**Distance to the site's neighbours and density of states near the Fermi level in a set of point defects in crystals that contain palladium**

For 10 point defects in crystals that contain palladium, the distance to the site's neighbours and density of states near the Fermi level were calculated with PBE using CP2K, and the results are given below.

| crystal | crystal structure | defect | mean distance to neighbours (Å) | DOS within 0.4 eV of the Fermi level (states/eV per atom) |
|---|---|---|---|---|
| CaPd2Ge2 | I4/mmm | 10% Ga | 2.545 | 0.50 |
| La2Pd3IrGe4 | P4mm | 25% Zn | 2.550 | 0.62 |
| Ni3PdSi4 | Pm | 25% In | 2.694 | 0.31 |
| PdPtSi2 | Pmc2_1 | 25% As, +2.4% biaxial strain in the (010) plane | 2.704 | 0.35 |
| Pd4SiGe3 | P2_1/m | 12.5% Au | 2.830 | 0.32 |
| CdPd5As | P4/mmm | 20% Zn | 2.860 | 0.36 |
| TiAlPdAs | Pmn2_1 | 12.5% Zn | 2.868 | 0.72 |
| MgPd3 | I4/mmm | 16.7% Cd | 2.884 | 0.34 |
| Ga3Pd7 | C2/m | 14.3% In | 2.929 | 0.39 |
| PdPb2 | I4/mcm | Au-doped, cell of 24 atoms | 3.084 | 0.47 |

For these crystals, knowing the distance to the site's neighbours says little about the density of states near the Fermi level.